In the table that follows, each of 10 films that contain zinc is listed with its surface energy, electron affinity, minimum direct gap and mean nearest-neighbour distance, as calculated in Quantum ESPRESSO with PBE.

<table>
<tr><th>crystal</th><th>crystal structure</th><th>film</th><th>surface energy (J/m²)</th><th>electron affinity (eV)</th><th>minimum direct gap (eV)</th><th>mean nearest-neighbour distance (Å)</th></tr>
<tr><td>ZnCdBrN(11-20)</td><td>R3m</td><td>5.2 Å</td><td>0.05</td><td>4.35</td><td>1.00</td><td>2.11</td></tr>
<tr><td>ZnCdSe2(11-20)</td><td>P3m1</td><td>4.2 Å</td><td>0.18</td><td>3.62</td><td>2.35</td><td>2.45</td></tr>
<tr><td>Zn3Se2S(11-20)</td><td>P3m1</td><td>8.0 Å</td><td>0.31</td><td>3.83</td><td>2.01</td><td>2.37</td></tr>
<tr><td>Ba3ZnP2S(110)</td><td>P4/mmm</td><td>16.5 Å</td><td>0.32</td><td>2.92</td><td>0.43</td><td>2.73</td></tr>
<tr><td>MgZn4Se4S(11-20)</td><td>R3m</td><td>8.1 Å</td><td>0.32</td><td>3.79</td><td>2.08</td><td>2.41</td></tr>
<tr><td>MgZnF4(100)</td><td>Cmmm</td><td>13.4 Å</td><td>0.45</td><td>4.67</td><td>4.45</td><td>2.00</td></tr>
<tr><td>ZnO(10-10)</td><td>wurtzite</td><td>14.2 Å</td><td>0.84</td><td>4.98</td><td>0.86</td><td>1.95</td></tr>
<tr><td>ScZnInO4(11-20)</td><td>R3m</td><td>8.6 Å</td><td>0.99</td><td>3.61</td><td>1.79</td><td>2.01</td></tr>
<tr><td>ZnBeO2(110)</td><td>I-42d</td><td>9.1 Å</td><td>1.03</td><td>3.65</td><td>2.78</td><td>1.70</td></tr>
<tr><td>Mg5ZnO6(100)</td><td>C2/m</td><td>9.0 Å</td><td>2.05</td><td>2.84</td><td>1.60</td><td>2.05</td></tr>
</table>

The mean nearest-neighbour distance is largest for Ba3ZnP2S(110), at 2.73 Å, and smallest for ZnBeO2(110), at 1.70 Å. If we order the crystals by surface energy, the mean nearest-neighbour distance mostly decreases along the list, so a higher surface energy tends to come with a smaller mean nearest-neighbour distance. One exception is Ba3ZnP2S(110) compared with ZnCdBrN(11-20). Its surface energy of 0.32 J/m² exceeds the 0.05 J/m² of ZnCdBrN(11-20), while its mean nearest-neighbour distance of 2.73 Å is larger than the 2.11 Å of ZnCdBrN(11-20).